## Calculated electron affinity, band gap and ionisation energy for films that contain tin

We calculated the electron affinity, band gap and ionisation energy of 9 films that contain tin with PBE, using SIESTA 5.4.2, and collect the values below. The crystal structures had been relaxed with LDA before these calculations.

| crystal | crystal structure | film | electron affinity (eV) | band gap (eV) | ionisation energy (eV) |
|---|---|---|---|---|---|
| CdSnO3(0001) | R-3 | 19.7 Å | 4.6 | 1.511 | 6.1 |
| ZrHfNi2Sn2(11-20) | R3m | 4.2 Å | 3.5 | 0.347 | 3.9 |
| MgSnN2(11-20) | R3m | 8.4 Å | 4.5 | 0.209 | 4.7 |
| SnSiO4(010) | Cmmm | 9.6 Å | 5.4 | 1.479 | 6.9 |
| SiGeSnN4(010) | P2_1/m | 7.8 Å | 5.2 | 0.190 | 5.4 |
| GeSn(11-20) | R-3m | 8.5 Å, H-capped | 3.7 | 0.697 | 4.4 |
| SnPb4Se5(100) | I4/mmm | 4.3 Å | 3.2 | 1.395 | 4.5 |
| Si2GeSnC2(11-20) | P3m1 | 3.5 Å | 4.0 | 0.579 | 4.6 |
| Ge2SnTe2Se(11-20) | P3m1 | 6.2 Å | 4.1 | 0.390 | 4.5 |

The table shows a tendency for the ionisation energy to rise along with the electron affinity. Compare GeSn(11-20) and SnPb4Se5(100): the electron affinity is 3.7 eV for GeSn(11-20) and 3.2 eV for SnPb4Se5(100), while the ionisation energy is 4.4 eV and 4.5 eV. Against the tendency, the ionisation energy of GeSn(11-20) is lower.